For 9 crystals of two elements, the density of states near the Fermi level, density, Fermi velocity and volume per atom were computed with PBEsol in VASP, and the results appear in the table.

```
crystal,structure,DOS within 0.2 eV of the Fermi level (states/eV per atom),density (g/cm³),mean Fermi velocity (×10⁵ m/s),volume per atom (Å³)
Cu2Ag,P-3m1,0.291,9.766,11.12,13.3
AgSn,CsCl type,0.356,8.847,12.12,21.3
GaSi,wurtzite,0.372,3.905,9.32,20.8
InCd,Fd-3m,0.398,7.910,11.73,23.9
GaSb,CsCl type,0.528,7.165,12.67,22.2
ZnRh,CsCl type,0.794,10.609,4.66,13.2
ScZn,CsCl type,0.960,5.088,3.35,18.0
SrCa,P4/mmm,1.232,2.300,2.77,46.3
CaMn,CsCl type,1.290,3.340,2.91,23.6
```

Crystals with a higher Fermi velocity mostly had a lower density of states near the Fermi level. The tendency did not hold for GaSb and Cu2Ag. Although GaSb had the higher Fermi velocity, 12.67 ×10⁵ m/s against 11.12 ×10⁵ m/s, its density of states near the Fermi level was higher (0.528 states/eV per atom against 0.291 states/eV per atom).